Crystals of two elements compared by Debye temperature, Poisson's ratio and maximum zone-centre phonon frequency without LO shift

This memo covers 14 crystals of two elements. Their Debye temperature, Poisson's ratio and maximum zone-centre phonon frequency without LO shift come from PBEsol calculations run in the unnamed plane-wave code and are given in the table that follows.

```
crystal             elastic Debye temperature (K)  Poisson's ratio  max. phonon at Γ, no LO shift (cm⁻¹)
BaSe3 (P4/mbm)                             249.00             0.24                                 188.9
Ge3N4 (I-43d)                              615.80             0.27                                 834.2
PtRu5 (P-6m2)                              480.91             0.28                                 270.0
Zr5Se4 (I4/m)                              292.41             0.30                                 237.4
Li3Cu (Cu3Au type)                         311.16             0.31                                 429.8
Co4N (Pm-3m)                               569.73             0.31                                 648.2
RuW (P4/mmm)                               408.13             0.31                                 214.2
TaMo2 (CdI2 type)                          381.45             0.32                                 232.3
In2Ru (Fddd)                               293.13             0.32                                 225.8
CuIr (Pmmn)                                341.65             0.33                                 227.6
Ni2Cu7 (P-31m)                             405.85             0.33                                 255.5
V2Mo (cubic Laves)                         445.82             0.34                                 447.4
YSn3 (Cu3Au type)                          193.76             0.35                                 152.0
Cu3Pt (Cu3Au type)                         322.24             0.35                                 240.1
```

The highest maximum zone-centre phonon frequency without LO shift in the table belongs to Ge3N4, and the lowest maximum zone-centre phonon frequency without LO shift belongs to YSn3. Sorting by Debye temperature and by maximum zone-centre phonon frequency without LO shift gives broadly similar orders, since crystals with a higher Debye temperature tend to have a higher maximum zone-centre phonon frequency without LO shift. When RuW and Li3Cu are compared, the tendency is reversed: RuW has the higher Debye temperature, 408.13 K against 311.16 K, yet its maximum zone-centre phonon frequency without LO shift is lower, 214.2 cm⁻¹ against 429.8 cm⁻¹.